For 11 crystals of space group P3m1, the density, Fermi velocity and volume per atom are given in the following table. The values were obtained from calculations with PBE in VASP 6.6.1. No calculation is needed for the mean atomic mass, since it follows from the formula of each crystal.

| crystal | density (g/cm³) | mean Fermi velocity (×10⁵ m/s) | mean atomic mass (u) | volume per atom (Å³) |
|---|---|---|---|---|
| YCuTeO | 5.73 | 2.77 | 74.0 | 21.5 |
| NiCuIr | 13.65 | 2.79 | 104.8 | 12.8 |
| WMoCO | 10.37 | 2.92 | 77.0 | 12.3 |
| AgPt2Ru | 15.89 | 3.03 | 149.8 | 15.7 |
| InCoAgPd | 9.68 | 3.05 | 97.0 | 16.6 |
| TiAlMo | 5.83 | 3.12 | 56.9 | 16.2 |
| MoSiC2 | 5.27 | 3.66 | 37.0 | 11.7 |
| WMoSiC | 10.48 | 4.29 | 80.0 | 12.7 |
| VWC | 11.59 | 4.89 | 82.3 | 11.8 |
| TiWN | 11.08 | 5.22 | 81.9 | 12.3 |
| NiHgAsBr | 7.16 | 5.55 | 103.5 | 24.0 |

A higher density mostly goes with a higher mean atomic mass in this table, but not in every case. The trend does not hold everywhere. Compared with NiHgAsBr, WMoSiC has a higher density (10.48 g/cm³ against 7.16 g/cm³), but its mean atomic mass is lower (80.0 u against 103.5 u). Density is mean atomic mass divided by volume per atom. NiHgAsBr has the heavier atoms, but its volume per atom of 24.0 Å³ exceeds the 12.7 Å³ of WMoSiC, and this makes NiHgAsBr the less dense crystal. Of all crystals in the table, AgPt2Ru has the highest density, 15.89 g/cm³, while MoSiC2 has the lowest density, 5.27 g/cm³.